For 17 crystals of space group I-42d, we calculated the elastic constant C11, elastic constant C33 and Poisson's ratio with MACE-MPA-0, using MACE 0.3.16, and the results are collected in the table below.

| crystal | C11 (GPa) | C33 (GPa) | Poisson's ratio |
|---|---|---|---|
| CoCl2 | 12 | 16.3 | 0.2378 |
| ZrS2 | 23 | 32.0 | 0.2505 |
| LiGaSe2 | 44 | 50.7 | 0.2643 |
| CdGeN2 | 210 | 171.3 | 0.3099 |
| Ga2SiS | 100 | 79.2 | 0.3111 |
| AgBO2 | 298 | 228.8 | 0.3139 |
| ZnSnAs2 | 82 | 79.9 | 0.3172 |
| MgSnN2 | 177 | 192.4 | 0.3211 |
| ZnCdSe2 | 62 | 57.6 | 0.3297 |
| MgCdTe2 | 42 | 41.3 | 0.3379 |
| CdGeAs2 | 79 | 59.0 | 0.3416 |
| CdGeP2 | 100 | 70.0 | 0.3434 |
| GaAgSe2 | 64 | 52.5 | 0.3469 |
| Zn2GeO4 | 142 | 150.5 | 0.3481 |
| CdSnSb2 | 50 | 47.7 | 0.3677 |
| AlAgO2 | 128 | 115.0 | 0.3922 |
| InSn3 | 56 | 71.6 | 0.4048 |

The data give no clear sign that the Poisson's ratio depends on the elastic constant C33 in this set. Along CdGeN2 0.3099, CdGeP2 0.3434, CdGeAs2 0.3416, in which only one element changes down its group, the Poisson's ratio follows no steady trend. Among these crystals, InSn3 has the highest Poisson's ratio at 0.4048, while CoCl2 has the lowest at 0.2378.